Calculations with PBEsol, performed in the unnamed code, provide the bulk modulus and Drude plasma energy of the 8 crystals that contain silver gathered in the following table.

```
crystal	bulk modulus (GPa)	Drude plasma energy (eV)
Al5Ag (P2/m)	88.30	8.9
In2Cu3Ag (P3m1)	96.87	8.0
In4NiAg (P4/mmm)	75.48	6.9
AgPt3 (Cu3Au type)	240.26	6.6
CuAgSn (R-3m)	90.24	6.5
Al2CuAg (Pmm2)	113.79	6.1
AgIrW2 (Pmm2)	293.78	4.8
TiCu4Ag (F-43m)	157.97	3.6
```

Among these crystals, Al5Ag has the highest Drude plasma energy, at 8.9 eV, while TiCu4Ag has the lowest, at 3.6 eV. In most cases, a crystal with a higher Drude plasma energy than another has a lower bulk modulus. Not every pair follows this pattern. Although AgPt3 has a higher Drude plasma energy than Al2CuAg, 6.6 eV versus 6.1 eV, its bulk modulus of 240.26 GPa is higher than that of Al2CuAg, which is 113.79 GPa.